Calculations with PBE in Quantum ESPRESSO 7.5 give the longitudinal speed of sound, transverse speed of sound and electronic permittivity of the 11 crystals that contain lead listed below. Mean atomic masses are given by the formula of each crystal and are not results of the calculations.

| crystal | structure | longitudinal speed of sound (km/s) | transverse speed of sound (km/s) | electronic relative permittivity | mean atomic mass (u) |
|---|---|---|---|---|---|
| Si5PbC6 | P31m | 8.847 | 5.53 | 8.5 | 35 |
| PbTiO3 | cubic perovskite | 6.032 | 3.36 | 8.4 | 61 |
| PbZrO3 | cubic perovskite | 5.764 | 3.15 | 6.8 | 69 |
| HfPbO3 | cubic perovskite | 5.271 | 2.93 | 6.5 | 87 |
| PbTiO3 | P4mm | 3.977 | 2.31 | 6.1 | 61 |
| ZrTiPb2O6 | P4mm | 3.903 | 2.10 | 6.1 | 65 |
| Cd3PbF8 | Pm-3m | 4.187 | 1.82 | 3.1 | 58 |
| PbF2 | fluorite | 3.603 | 1.74 | 3.3 | 82 |
| CdPb3F8 | Pm-3m | 3.724 | 1.72 | 3.2 | 74 |
| Cs8BaPbBr12 | R-3 | 2.059 | 1.13 | 2.8 | 108 |
| Cs2PbF6 | Fm-3m | 1.905 | 0.96 | 2.1 | 65 |

Crystals with a higher transverse speed of sound mostly have a higher longitudinal speed of sound as well. Compare PbTiO3 (P4mm) with Cd3PbF8: a higher transverse speed of sound for PbTiO3 (P4mm) (2.31 km/s against 1.82 km/s) comes with a lower longitudinal speed of sound (3.977 km/s against 4.187 km/s). Averaged over the 4 crystals that contain fluorine, the longitudinal speed of sound is 3.355 km/s. For the remaining crystals it is 5.122 km/s. Si5PbC6 has the highest longitudinal speed of sound in the table, 8.847 km/s, and Cs2PbF6 has the lowest, at 1.905 km/s.